Ran 16 films that contain phosphorus in VASP with PBE. The table lists the resulting minimum direct gap and electron affinity.

```
crystal,crystal structure,film,minimum direct gap (eV),electron affinity (eV)
In5As3P2(11-20),R3m,4.3 Å,1.650,3.57
Al2AsP(010),Cm,11.9 Å,1.511,4.37
AlBPN(11-20),P3m1,7.9 Å,1.699,3.50
AlP(11-20),wurtzite,7.8 Å,1.941,3.92
Ga2PN(11-20),P3m1,3.6 Å,2.278,3.15
GaAlP2(100),P-4m2,17.5 Å,1.595,4.35
In3SbAsP(11-20),P3m1,8.9 Å,0.819,4.03
Ga2InSb2P(11-20),P3m1,8.7 Å,0.857,3.92
ZnGeP2(110),I-42d,7.8 Å,1.103,4.61
GaPSe4(100),I-4,6.0 Å,1.622,4.17
Al2InAs2P(100),Imm2,6.1 Å,0.715,4.83
GaIn2SbP2(11-20),P3m1,4.3 Å,1.711,3.67
Mg3P2(111),Pn-3m,10.4 Å,1.301,3.03
Al2Ga3As3P2(100),Imm2,6.0 Å,0.671,4.89
P2Te3(010),Pnma,5.8 Å,0.457,4.48
ScPO4(100),I-4,11.4 Å,2.741,3.84
```

Crystals with a larger electron affinity mostly have a smaller minimum direct gap. Not without exceptions. Compare AlP(11-20) and Mg3P2(111). AlP(11-20) has the larger electron affinity, 3.92 eV against 3.03 eV. But its minimum direct gap is larger, 1.941 eV against 1.301 eV. The electron affinity of Al2Ga3As3P2(100) is the largest here, 4.89 eV. That of Mg3P2(111) is the smallest, 3.03 eV.